**Zinc vacancies: calculated defect formation energy, maximum shift of a host atom and outward shift of the neighbours**

For 6 zinc vacancies, the table reports the defect formation energy, maximum shift of a host atom and outward shift of the neighbours. All entries come from LDA calculations that we run in SIESTA.

| crystal | crystal structure | defect | defect formation energy (eV) | max. shift of a host atom (Å) | mean outward shift of neighbours (Å) |
|---|---|---|---|---|---|
| MgZnF4 | Cmmm | Zn vacancy, −2% biaxial strain in the (001) plane, cell of 23 atoms | 9.434 | 0.1 | 0.099 |
| Mg2ZnCdO4 | P3m1 | Zn vacancy, cell of 31 atoms | 6.586 | 0.2 | 0.153 |
| CdZnS2 | R3m | Zn vacancy, cell of 27 atoms | 4.019 | 0.3 | −0.093 |
| Zn5CdTe3S3 | P3m1 | Zn vacancy (site 5 of 5), cell of 35 atoms | 2.384 | 0.9 | 0.140 |
| ZnSe | wurtzite | Zn vacancy, +2% biaxial strain in the (0001) plane, cell of 35 atoms | 2.294 | 0.2 | −0.079 |
| Zn3GeO4 | R3m | Zn vacancy (3-fold site), cell of 31 atoms | 1.691 | 1.8 | 0.017 |

- The table spans defect formation energy values between 1.691 eV, for the Zn vacancy in Zn3GeO4, and 9.434 eV, for the Zn vacancy in MgZnF4.
- A higher defect formation energy mostly goes with a smaller maximum shift of a host atom in this set.
- The trend does not hold for the Zn vacancy in CdZnS2 and the Zn vacancy in ZnSe. Although the defect formation energy of the Zn vacancy in CdZnS2 is higher (4.019 eV against 2.294 eV), its maximum shift of a host atom is larger (0.3 Å against 0.2 Å).